Calculated band gaps for crystals of space group Im-3m

For 6 crystals of space group Im-3m, the table gives the band gaps calculated with r2SCAN+rVV10 in VASP 6.6.1. Unlike the other columns, the mean atomic mass comes directly from the formula.

```
crystal,band gap (eV),mean atomic mass (u)
MoBr6,0.8,82
MoF6,4.6,30
Ni3Ru5,0.0,85
MoCl6,1.5,44
Rh3Ru5,0.0,102
NiHg4,0.0,172
```

Band gap averages 2.3 eV among the 3 crystals that contain molybdenum and 0.0 eV among the others. The table shows a tendency for a larger band gap to go along with a lower mean atomic mass.